**Calculated minimum optical phonon frequency, bulk modulus and shear modulus for crystals of space group C2/m**

The table below lists the minimum optical phonon frequency, bulk modulus and shear modulus of 13 crystals of space group C2/m, calculated with PET-OMAD-S in UPET 0.3.1.

| crystal | min. optical phonon at Γ (cm⁻¹) | bulk modulus (GPa) | shear modulus (GPa) |
|---|---|---|---|
| Cd8TeSe7 | 24.63 | 63 | 28.84 |
| Cs3I2Br | 33.50 | 13 | 7.63 |
| Pb7SeS6 | 35.97 | 53 | 24.89 |
| Na2Ag3Cl5 | 42.59 | 40 | 11.94 |
| SrCaCd4As4 | 44.82 | 51 | 28.94 |
| SrCaCd4P4 | 55.49 | 56 | 34.41 |
| Hf3Nb2N5 | 73.80 | 253 | 138.37 |
| Cu6Pt | 76.71 | 165 | 48.63 |
| Nb4W2C3 | 82.59 | 227 | 68.82 |
| Sc3BiN4 | 87.63 | 169 | 112.16 |
| Ta3Mo4 | 102.59 | 227 | 79.88 |
| Y2Sc5N7 | 155.39 | 188 | 145.21 |
| NbMoSi4 | 189.03 | 178 | 131.71 |

As a rule, though not without exceptions, a higher shear modulus is accompanied by a higher minimum optical phonon frequency. The trend does not hold for all pairs. The shear modulus of Hf3Nb2N5 is higher than that of Ta3Mo4 (138.37 GPa against 79.88 GPa), but its minimum optical phonon frequency is lower (73.80 cm⁻¹ against 102.59 cm⁻¹). Among the entries, NbMoSi4 has the highest minimum optical phonon frequency, at 189.03 cm⁻¹, and Cd8TeSe7 has the lowest minimum optical phonon frequency, at 24.63 cm⁻¹. A comparison of group means shows that the 3 crystals that contain niobium average 115.14 cm⁻¹ in minimum optical phonon frequency, and the others 65.93 cm⁻¹.